Band gap, mean nearest-neighbour distance and density of crystals that contain cadmium

For 18 crystals that contain cadmium we calculated the band gap, mean nearest-neighbour distance and density with PBEsol in SIESTA, and the table collects those values.

| crystal | structure | band gap (eV) | mean nearest-neighbour distance (Å) | density (g/cm³) |
|---|---|---|---|---|
| CdO | rock salt | 0.0 | 2.35 | 8.20 |
| Sc4CdPb | P-6m2 | 0.0 | 2.95 | 6.16 |
| Cd2Hg3Te2Se3 | R3m | 0.0 | 2.71 | 7.02 |
| CdO | zinc blende | 0.0 | 2.19 | 6.58 |
| Cd2Au | antifluorite | 0.0 | 2.79 | 10.43 |
| Li2CdGe | P-6m2 | 0.0 | 2.50 | 4.49 |
| Mg6InCd | P-6m2 | 0.0 | 3.09 | 3.59 |
| CdPb3Te3Se | Pmmm | 0.0 | 3.07 | 8.03 |
| MgCd2Hg3Se6 | P3m1 | 0.0 | 2.64 | 6.42 |
| Cd2TeS | R3m | 0.0 | 2.63 | 5.43 |
| Ga2CdPbAs4 | I-42m | 0.0 | 2.54 | 6.01 |
| Li2CdPb | P-6m2 | 0.0 | 2.66 | 6.44 |
| MgCd3Cu2O6 | P3m1 | 0.0 | 2.06 | 5.99 |
| Hf2CdAg | P4mm | 0.0 | 2.94 | 12.04 |
| CdBr2 | fluorite | 0.3 | 2.95 | 5.70 |
| Cd6Te3SeS2 | Cm | 0.5 | 2.62 | 5.55 |
| Cd2TeS | I-42d | 0.8 | 2.59 | 5.56 |
| CdPbF4 | R-3m | 3.2 | 2.37 | 7.27 |

For band gap and mean nearest-neighbour distance, there's no clear pattern across the table. For mean nearest-neighbour distance, the two ends are Mg6InCd at 3.09 Å and MgCd3Cu2O6 at 2.06 Å.